Calculations with PBEsol, performed in the unnamed plane-wave code, yield the mean nearest-neighbour distance and maximum zone-centre phonon frequency without LO shift of the 11 crystals of three elements listed below. The mean atomic mass is determined by the formula alone and requires no calculation.

```
crystal	mean nearest-neighbour distance (Å)	mean atomic mass (u)	max. phonon at Γ, no LO shift (cm⁻¹)
BaCaO2 (R-3m)	2.2328	52.35	537.7
MgCu4P2 (P4_2/mnm)	2.3387	48.63	369.8
Al3GaP4 (P-43m)	2.3653	34.32	433.7
ZrGeO4 (P-4m2)	1.9481	37.98	699.4
Sc2GaN3 (C2/c)	2.1720	33.61	647.1
TiSiN2 (P4/nmm)	1.8868	25.99	758.5
LuPt4P2 (P4_2/mnm)	2.4134	145.32	397.2
HfCuN2 (I4_1/amd)	2.1196	67.51	641.3
NbMo3N4 (Cmmm)	2.1292	54.60	600.8
TiAlRu2 (P4/mmm)	2.6046	69.25	366.5
Ta2HgMo (Heusler)	2.8291	164.61	188.4
```

The maximum zone-centre phonon frequency without LO shift and the mean nearest-neighbour distance tend to move in opposite directions across the table. Of Al3GaP4 and MgCu4P2, it is Al3GaP4 that has the higher maximum zone-centre phonon frequency without LO shift (433.7 cm⁻¹, against 369.8 cm⁻¹ for MgCu4P2). Its mean nearest-neighbour distance, however, is larger: 2.3653 Å against 2.3387 Å. Of all crystals listed, TiSiN2 has the highest maximum zone-centre phonon frequency without LO shift (758.5 cm⁻¹) and Ta2HgMo the lowest (188.4 cm⁻¹). Of the crystals listed, 4 contain nitrogen. Their mean maximum zone-centre phonon frequency without LO shift is 661.9 cm⁻¹, while that of the others is 427.5 cm⁻¹.